Reading a table of density and volume per atom for crystals of space group P3m1 that contain nickel

We calculated the density and volume per atom of 9 crystals of space group P3m1 that contain nickel with EAM, running the calculations in LAMMPS 22 Jul 2025. The table gathers the results. The mean atomic mass was not calculated in the usual sense. You can get it from the formula alone.

```json
[
  {"crystal": "AlCoNi", "mean atomic mass (u)": 48.2, "density (g/cm³)": 6.827, "volume per atom (Å³)": 11.72},
  {"crystal": "FeCoNi", "mean atomic mass (u)": 57.8, "density (g/cm³)": 8.598, "volume per atom (Å³)": 11.17},
  {"crystal": "Fe2Co7Ni", "mean atomic mass (u)": 58.3, "density (g/cm³)": 8.679, "volume per atom (Å³)": 11.15},
  {"crystal": "Co3Ni4Cu3", "mean atomic mass (u)": 60.2, "density (g/cm³)": 8.834, "volume per atom (Å³)": 11.32},
  {"crystal": "Co10NiAg", "mean atomic mass (u)": 63.0, "density (g/cm³)": 8.954, "volume per atom (Å³)": 11.68},
  {"crystal": "Ni3CuAg2", "mean atomic mass (u)": 75.9, "density (g/cm³)": 9.260, "volume per atom (Å³)": 13.61},
  {"crystal": "Co2NiPt", "mean atomic mass (u)": 92.9, "density (g/cm³)": 12.992, "volume per atom (Å³)": 11.88},
  {"crystal": "Ni2CuPt", "mean atomic mass (u)": 94.0, "density (g/cm³)": 13.123, "volume per atom (Å³)": 11.89},
  {"crystal": "NiCuPt", "mean atomic mass (u)": 105.8, "density (g/cm³)": 14.345, "volume per atom (Å³)": 12.24}
]
```

As a rough rule, crystals with a larger volume per atom also tend to have a higher mean atomic mass. Not every pair follows this rule. AlCoNi has a larger volume per atom than Fe2Co7Ni (11.72 Å³ against 11.15 Å³), yet its mean atomic mass is lower: 48.2 u against 58.3 u.